# Crystals of space group C2/m: band gap and effective electron mass

The table holds calculated band gap and effective electron mass of 8 crystals of space group C2/m. Method: revPBE. Program: SIESTA.

```json
[
  {"crystal": "In2Ge2O7", "band gap (eV)": 1.410, "electron mass (mₑ)": 0.206},
  {"crystal": "MgSiO3", "band gap (eV)": 4.050, "electron mass (mₑ)": 0.368},
  {"crystal": "ZnSiO3", "band gap (eV)": 2.677, "electron mass (mₑ)": 0.308},
  {"crystal": "Mg2ZnCd3O6", "band gap (eV)": 0.655, "electron mass (mₑ)": 0.168},
  {"crystal": "Mg3ZnCd2O6", "band gap (eV)": 1.379, "electron mass (mₑ)": 0.215},
  {"crystal": "In2SiGeO7", "band gap (eV)": 1.879, "electron mass (mₑ)": 0.274},
  {"crystal": "Al2Ga2SnO8", "band gap (eV)": 2.214, "electron mass (mₑ)": 0.309},
  {"crystal": "Sr2HfSnN4", "band gap (eV)": 0.950, "electron mass (mₑ)": 0.180}
]
```

Where the effective electron mass is larger, the band gap is mostly larger too. Mg3ZnCd2O6 and In2Ge2O7 break the trend. The effective electron mass is larger for Mg3ZnCd2O6 (0.215 mₑ) than for In2Ge2O7 (0.206 mₑ). The band gap is smaller for Mg3ZnCd2O6 (1.379 eV) than for In2Ge2O7 (1.410 eV). The mean effective electron mass is 0.317 mₑ for the 3 crystals that contain silicon. It is 0.216 mₑ for the rest. MgSiO3 has the largest effective electron mass in the table, 0.368 mₑ. The smallest effective electron mass belongs to Mg2ZnCd3O6, with 0.168 mₑ.